Films with (0001) faces: calculated work function and density of states near the Fermi level

The table lists the work function and density of states near the Fermi level of 11 films with (0001) faces. We calculate all values with r2SCAN in VASP. The crystal structures come from a prior relaxation with PBE.

| crystal | crystal structure | film | work function (eV) | DOS within 0.2 eV of the Fermi level (states/eV per atom) |
|---|---|---|---|---|
| Lu(0001) | – | 11 Å, Lu at the surface | 3.45 | 2.3 |
| WMo3(0001) | R-3m | 3.7 Å | 4.08 | 1.4 |
| Zr(0001) | hcp | 15.5 Å | 4.27 | 1.2 |
| NbGe2(0001) | P6_222 | 6.8 Å | 4.31 | 1.0 |
| Nb3Te4(0001) | P6_3/m | 3.7 Å | 4.33 | 0.7 |
| VSi2(0001) | P6_422 | 4.2 Å | 4.35 | 0.7 |
| Ag(0001) | hcp | 12.0 Å | 4.39 | 0.3 |
| Mn3Al3Ir2(0001) | – | 8 Å, Al at the surface | 4.72 | 0.9 |
| Ru3Re(0001) | P6_3/mmc | 4.3 Å | 4.95 | 1.2 |
| Pd2Rh(0001) | CdI2 type | 6.7 Å | 5.07 | 1.9 |
| Ir(0001) | hcp | 6.7 Å | 5.75 | 1.6 |

Of all entries, Ir(0001) shows the largest work function, at 5.75 eV, while Lu(0001) shows the smallest work function, at 3.45 eV. No systematic connection between density of states near the Fermi level and work function appears in these data.